Table of Young's modulus and bulk modulus: crystals of space group C2

Here you will find 15 crystals of space group C2 together with their Young's modulus and bulk modulus. Every value comes from a PET-OMAD-S calculation run in UPET.

```
crystal         Young's modulus (GPa)  bulk modulus (GPa)
In2Ag2Te3S                      37.65               43.77
Ta3NbP4                        267.60              195.57
TaNbC2                         370.32              290.67
V2ZnCdO7                        65.89               99.31
AlGa3Ag4S8                      55.32               69.13
Cd2Sn2As3P                      66.22               54.85
Al2In2SbAs2P                    73.66               58.98
Sc2Ta2Al3GaSi4                  99.73              121.73
V2AgBiO7                        56.15               54.80
TaNb2Al2W3                     230.50              196.04
In2Cu2Se3S                      56.00               62.61
ZnHgSiSe2S2                     52.94               39.98
Mg6TeSe3S2                      38.82               46.10
Ta2Nb2Bi3As                    138.32              130.54
Al2Ga4As3P3                    101.54               72.58
```

Of all entries, ZnHgSiSe2S2 has the lowest bulk modulus and TaNbC2 the highest, at 39.98 GPa and 290.67 GPa respectively. On the whole, Young's modulus and bulk modulus rise together here: a higher Young's modulus usually comes with a higher bulk modulus. One exception is Cd2Sn2As3P. Its Young's modulus is higher than that of AlGa3Ag4S8 (66.22 GPa against 55.32 GPa), yet its bulk modulus is lower (54.85 GPa against 69.13 GPa). The mean bulk modulus is 203.20 GPa for the 4 crystals that contain niobium and 65.80 GPa for all the others.